**Crystals that contain hafnium: calculated densities**

For 13 crystals that contain hafnium, the densities given below were computed with VASP at the PBE level. Values of the mean atomic mass follow from the formula of each crystal and are not calculation results.

| crystal | structure | mean atomic mass (u) | density (g/cm³) |
|---|---|---|---|
| HfWO5 | Cc | 63 | 8.245 |
| HfNbAlC | P-6m2 | 78 | 8.291 |
| ZrHfTi2O8 | P-4m2 | 41 | 6.335 |
| HfWC2 | P3m1 | 97 | 11.355 |
| Hf2TaNbC4 | Cmmm | 85 | 11.909 |
| HfSnO4 | C2/m | 60 | 7.037 |
| HfTiN2 | Pmmn | 64 | 9.878 |
| Ba3HfPb2O9 | P4/mmm | 77 | 8.003 |
| HfSnS4 | Pmma | 71 | 4.586 |
| HfTa2V4N7 | C2/m | 60 | 10.010 |
| Hf3Nb5C5N3 | Amm2 | 69 | 9.955 |
| HfSi2GeSe8 | P3m1 | 78 | 2.589 |
| ZrHfS4 | R-3m | 66 | 5.681 |

Among the crystals considered, Hf2TaNbC4 has the highest density (11.909 g/cm³), while HfSi2GeSe8 has the lowest (2.589 g/cm³). The mean atomic mass and the density do not appear to be correlated in any systematic way for these crystals.

With mean atomic mass values of 77 u and 78 u, Ba3HfPb2O9 and HfSi2GeSe8 are nearly matched, yet their density is 8.003 g/cm³ and 2.589 g/cm³, respectively. For the 4 entries that contain carbon, the mean density amounts to 10.378 g/cm³, as against 6.929 g/cm³ for the rest.